The table below lists the band gaps of 6 crystals of space group Cm, which I calculated with r2SCAN+rVV10 in VASP 6.6.1. Before these calculations, the structures had been relaxed with another method, namely rev-vdW-DF2. The mean atomic mass in the table is not a result of the calculations. It follows directly from the formula.

```
crystal   band gap (eV)  mean atomic mass (u)
ReMoS4            0.000                 68.40
Re4Te7S           0.000                139.17
Ga4Te5Se          0.000                 99.59
Sn3PbO4           1.597                 78.42
AlBN2             2.212                 16.45
AlB5N6            3.095                 13.76
```

As a rough rule, the larger the band gap, the lower the mean atomic mass, with some exceptions. I would point to Sn3PbO4 and ReMoS4 as a case that goes against this. Although Sn3PbO4 has the larger band gap (1.597 eV, compared with 0.000 eV), its mean atomic mass (78.42 u) is higher than that of ReMoS4 (68.40 u).